For 10 point defects in crystals that contain sulfur, maximum shift of a host atom, gap between filled and empty levels, outward shift of the neighbours and defect formation energy were calculated with PBEsol using VASP and are tabulated below.

```
crystal	crystal structure	defect	max. shift of a host atom (Å)	gap between filled and empty levels (eV)	mean outward shift of neighbours (Å)	defect formation energy (eV)
NbCu3S4	P-43m	Nb vacancy, cell of 31 atoms	0.16	0.0	-0.143	5.9
MgZnS2	P-4m2	S vacancy, +1.5% biaxial strain in the (001) plane, cell of 31 atoms	0.54	2.0	-0.189	3.9
MgZn2SeS2	P3m1	S vacancy (next to 4 Zn), cell of 23 atoms	0.71	1.5	-0.100	3.7
Zn3Cd2Se2S3	R3m	S-on-Cd antisite (next to 4 S), cell of 30 atoms	0.23	1.1	-0.032	3.0
MgAl2S4	Pnma	Al-on-Mg antisite, cell of 28 atoms	0.09	0.0	-0.065	2.3
ZrSiS	P4/nmm	Si vacancy, cell of 23 atoms	0.07	0.0	-0.011	2.2
SnPb2S3	P-3m1	Sn vacancy, cell of 23 atoms	0.07	0.0	0.054	1.7
SnPbSeS	R3m	S-on-Se antisite, cell of 28 atoms	0.06	0.1	-0.057	0.0
Cd6TeSe2S3	Cm	S-on-Se antisite (site 2 of 2), cell of 36 atoms	0.10	0.4	-0.085	-0.1
Zn5CdSe3S3	P3m1	S-on-Se antisite (next to 3 Cd and 1 Zn), cell of 36 atoms	0.10	1.0	-0.090	-0.4
```

Crystals with a larger maximum shift of a host atom mostly have a larger gap between filled and empty levels. Compared with the S-on-Se antisite in SnPbSeS, the Nb vacancy in NbCu3S4 has the larger maximum shift of a host atom (0.16 Å against 0.06 Å), yet its gap between filled and empty levels of 0.0 eV is smaller than the 0.1 eV of the S-on-Se antisite in SnPbSeS. Averaged over the 4 crystals that contain zinc, the gap between filled and empty levels is 1.4 eV. Over the others it is 0.1 eV.